## Computed work function and density of states near the Fermi level for sheets that contain sulfur

For 12 sheets that contain sulfur, we calculated the work function and density of states near the Fermi level with rev-vdW-DF2, using VASP 6.6.1, and the results are collected in the table below. Before these calculations, the structures had been relaxed with PBE+D3(BJ).

| crystal | form | work function (eV) | DOS within 0.2 eV of the Fermi level (states/eV per atom) |
|---|---|---|---|
| NbVSnS6 | 2 layers | 6.02 | 0.443 |
| NbWS4 | single layer | 6.07 | 0.467 |
| NbWMoS6 | 2 layers | 6.09 | 0.388 |
| TaMoS4 | 2 layers | 6.18 | 0.451 |
| ReMoS4 | single layer | 4.74 | 0.506 |
| Cr2MoS6 | 2 layers | 5.84 | 0.571 |
| NbS2 | single layer | 6.24 | 0.861 |
| TaS2 | 4 layers | 5.31 | 0.490 |
| TaNbPdS6 | 2 layers | 5.71 | 0.164 |
| NbWSeS3 | 2 layers | 6.11 | 0.565 |
| VS2 | single layer | 6.13 | 0.462 |
| ScNbS4 | single layer | 6.25 | 0.110 |

The highest density of states near the Fermi level in the table belongs to NbS2 (0.861 states/eV per atom), and the lowest belongs to ScNbS4 (0.110 states/eV per atom). The density of states near the Fermi level does not follow the work function in any evident way across this set. TaMoS4 and NbS2 have nearly the same work function (6.18 eV and 6.24 eV), but their density of states near the Fermi level differs clearly, at 0.451 states/eV per atom and 0.861 states/eV per atom.